Table of lattice parameter a and density for crystals with the rock-salt structure

This table collects the lattice parameter a and density of 8 crystals with the rock-salt structure. The values come from revPBE calculations carried out in GPAW. Mean atomic masses are taken from the formulas, not from the calculations.

```json
[
  {"crystal": "PbS", "a (Å)": 6.0533, "density (g/cm³)": 7.2, "mean atomic mass (u)": 119.63},
  {"crystal": "AgBr", "a (Å)": 5.9503, "density (g/cm³)": 5.9, "mean atomic mass (u)": 93.89},
  {"crystal": "SnAs", "a (Å)": 5.8373, "density (g/cm³)": 6.5, "mean atomic mass (u)": 96.82},
  {"crystal": "InPd", "a (Å)": 5.5315, "density (g/cm³)": 8.7, "mean atomic mass (u)": 110.62},
  {"crystal": "ScS", "a (Å)": 5.2459, "density (g/cm³)": 3.5, "mean atomic mass (u)": 38.51},
  {"crystal": "NbC", "a (Å)": 4.4923, "density (g/cm³)": 7.7, "mean atomic mass (u)": 52.46},
  {"crystal": "FeO", "a (Å)": 4.3502, "density (g/cm³)": 5.8, "mean atomic mass (u)": 35.92},
  {"crystal": "CoO", "a (Å)": 4.2884, "density (g/cm³)": 6.3, "mean atomic mass (u)": 37.47}
]
```

A larger lattice parameter a generally goes with a higher mean atomic mass. AgBr and InPd depart from this. AgBr has the larger lattice parameter a (5.9503 Å against 5.5315 Å), yet its mean atomic mass is lower (93.89 u against 110.62 u). The largest lattice parameter a in the table belongs to PbS (6.0533 Å), the smallest to CoO (4.2884 Å).